The following table contains formation energy, effective electron mass and volume per atom for 18 crystals that contain germanium. The values were calculated with VASP at the PBEsol level.

| crystal | formation energy (eV/atom) | electron mass (mₑ) | volume per atom (Å³) |
|---|---|---|---|
| K2GePbO4 (C2) | -1.6169 | 1.35 | 17.560 |
| ZrPtGe (half-Heusler) | -1.0352 | 1.10 | 19.228 |
| ZrSi2GeO8 (Cm) | -2.5309 | 0.54 | 10.498 |
| HfSi2GeO8 (P222_1) | -2.6328 | 0.43 | 10.404 |
| HfSi2GeO8 (I-4) | -2.5977 | 0.42 | 9.284 |
| HfSi2GeO8 (C2/m) | -2.6448 | 0.40 | 9.340 |
| GeO2 (P6_3/mmc) | -1.5748 | 0.33 | 20.842 |
| SiGeO4 (Pnc2) | -2.2442 | 0.32 | 8.464 |
| ZrGe3O8 (C2/m) | -2.1484 | 0.31 | 10.237 |
| ZrGe2SnO6 (P4/mmm) | -1.6172 | 0.28 | 13.302 |
| MgGeAsN (P3m1) | -0.3779 | 0.27 | 17.895 |
| Cs2Ge2O3 (R-3m) | -1.4674 | 0.26 | 23.223 |
| In2GeSnO7 (Cm) | -1.6542 | 0.22 | 13.815 |
| Ge3SnO8 (Cmmm) | -1.7518 | 0.21 | 10.102 |
| ZnCdGeO4 (Pmma) | -1.4536 | 0.17 | 11.752 |
| Zn2GePbO6 (R3) | -1.3717 | 0.15 | 10.974 |
| Mg2GeSnAs4 (I-4) | -0.2476 | 0.06 | 26.091 |
| Cd2GeSnAsP3 (P1) | -0.0770 | 0.04 | 24.290 |

Among the crystals listed, Mg2GeSnAs4 has the largest volume per atom, at 26.091 Å³, and SiGeO4 the smallest, at 8.464 Å³. Where the volume per atom is larger, the formation energy is, as a rule, higher too. Against this trend, the formation energy of K2GePbO4 (-1.6169 eV/atom) is lower than that of Zn2GePbO6 (-1.3717 eV/atom), even though the volume per atom of K2GePbO4 (17.560 Å³) is larger than that of Zn2GePbO6 (10.974 Å³). The tendency is likewise not followed by ZrSi2GeO8 and Ge3SnO8. The larger volume per atom is found for ZrSi2GeO8 (10.498 Å³, compared with 10.102 Å³ for Ge3SnO8), while the formation energy of ZrSi2GeO8, -2.5309 eV/atom, is lower than that of Ge3SnO8, -1.7518 eV/atom. The mean volume per atom amounts to 22.759 Å³ among the 3 crystals that contain arsenic and to 13.268 Å³ among the rest. Although K2GePbO4 and MgGeAsN have almost equal volumes per atom, 17.560 Å³ and 17.895 Å³, their formation energies are clearly different, at -1.6169 eV/atom and -0.3779 eV/atom.